**Outward shift of the neighbours, defect formation energy and maximum shift of a host atom for a set of indium vacancies in crystals that contain nitrogen**

The table lists the outward shift of the neighbours, defect formation energy and maximum shift of a host atom of 7 indium vacancies in crystals that contain nitrogen, calculated with SevenNet-l3i5 in SevenNet 0.13.0.

```
crystal   crystal structure                                      defect  mean outward shift of neighbours (Å)  defect formation energy (eV)  max. shift of a host atom (Å)
YScInN3                P3m1                In vacancy, cell of 23 atoms                                  0.12                           3.8                            0.1
InAlN2                 R-3m                In vacancy, cell of 27 atoms                                  0.13                           2.3                            0.1
GaIn3N4                P3m1  In vacancy (site 1 of 3), cell of 31 atoms                                  0.15                           6.1                            0.3
InN               rock salt                In vacancy, cell of 31 atoms                                  0.16                           3.6                            0.2
YSc2InN4               C2/m                In vacancy, cell of 31 atoms                                  0.16                           2.5                            0.2
AlIn5N6                P3m1  In vacancy (site 4 of 5), cell of 35 atoms                                  0.23                           6.3                            0.2
ScInN2                 P3m1                In vacancy, cell of 35 atoms                                  0.26                           5.0                            0.4
```

The data show a general trend of maximum shift of a host atom rising with outward shift of the neighbours. The In vacancy in AlIn5N6 deviates from this trend: its outward shift of the neighbours (0.23 Å) exceeds that of the In vacancy in GaIn3N4 (0.15 Å), yet its maximum shift of a host atom (0.2 Å) is smaller than that of the In vacancy in GaIn3N4 (0.3 Å). The outward shift of the neighbours of the In vacancy in ScInN2, 0.26 Å, is the maximum of the set. The minimum, 0.12 Å, belongs to the In vacancy in YScInN3.

All defects are neutral, and their energies refer to exchange of atoms with the pure elements.